This table gives calculated lattice parameter a and band gap for 7 crystals with the Heusler structure that contain antimony. The calculations used r2SCAN and were run in VASP 6.6.1.

| crystal | a (Å) | band gap (eV) |
|---|---|---|
| Ba2AuSb | 8.27 | 0.9 |
| Ca2AuSb | 7.50 | 0.5 |
| MnPt2Sb | 6.48 | 0.0 |
| FeNi2Sb | 5.98 | 0.0 |
| KNa2Sb | 7.74 | 1.4 |
| Sr2AuSb | 7.89 | 0.8 |
| Li2CdSb | 6.78 | 0.0 |

Along Ca2AuSb 0.5 eV, Sr2AuSb 0.8 eV, Ba2AuSb 0.9 eV, where only one element changes down its group, the band gap climbs step by step. Crystals with a larger band gap tend to have a larger lattice parameter a as well. KNa2Sb and Ba2AuSb are an exception. KNa2Sb has a larger band gap than Ba2AuSb (1.4 eV and 0.9 eV), but a smaller lattice parameter a (7.74 Å and 8.27 Å).